The values in this table are lattice parameter c and volume per atom for 8 crystals with the hcp structure, calculated in Quantum ESPRESSO at the PBE+D3(BJ) level.

```
crystal	c (Å)	volume per atom (Å³)
Sn	5.35	26.37
In	5.32	26.26
Sb	5.25	26.15
Mg	5.10	21.67
Li	4.83	18.32
Ag	4.71	16.97
Al	4.68	15.91
Cu	4.14	11.28
```

There is no exception here: the sequence by lattice parameter c matches the sequence by volume per atom entry for entry. At the top end of the volume per atom column sits Sn with 26.37 Å³. At the bottom end sits Cu with 11.28 Å³.